The following table reports calculated Debye temperature and Poisson's ratio for 18 crystals that contain copper, obtained with PBEsol in VASP.

| crystal | elastic Debye temperature (K) | Poisson's ratio |
|---|---|---|
| CaCu2Si2 (I4/mmm) | 467.81 | 0.257 |
| CoNiCu2 (Pmmm) | 416.83 | 0.337 |
| ZnBeGaCuS4 (I-4) | 416.64 | 0.292 |
| Ti2CuW (P4/mmm) | 338.99 | 0.337 |
| AlCuIr (Pmmm) | 332.87 | 0.328 |
| SrZnCuGe2 (I-4m2) | 325.13 | 0.251 |
| Cu5W (P6_322) | 310.20 | 0.377 |
| SrCu2O2 (I4_1/amd) | 309.74 | 0.345 |
| Li3Cu (Cu3Au type) | 309.63 | 0.308 |
| Ga2Cu (CdI2 type) | 285.76 | 0.339 |
| YCu2Sn (Heusler) | 284.65 | 0.327 |
| CuInS2 (P-4m2) | 283.96 | 0.345 |
| Al2CuAu (P2/m) | 268.26 | 0.372 |
| CuAgSn2 (P-3m1) | 231.19 | 0.338 |
| CuAg5Sn2 (Pmm2) | 215.19 | 0.379 |
| CuAg2Sn (I-4m2) | 206.64 | 0.394 |
| LiCu3O2 (R-3m) | 190.39 | 0.456 |
| CuBr (wurtzite) | 184.24 | 0.391 |

A higher Poisson's ratio is, for most of the crystals, accompanied by a lower Debye temperature. This trend is not without exceptions. Cu5W has a higher Poisson's ratio than CuAgSn2 (0.377 against 0.338), yet its Debye temperature is higher (310.20 K against 231.19 K).

The highest Poisson's ratio in the table belongs to LiCu3O2 (0.456) and the lowest Poisson's ratio to SrZnCuGe2 (0.251). The Poisson's ratio of CoNiCu2 (0.337) is close to that of Ga2Cu (0.339), while the Debye temperature of CoNiCu2 (416.83 K) departs clearly from that of Ga2Cu (285.76 K).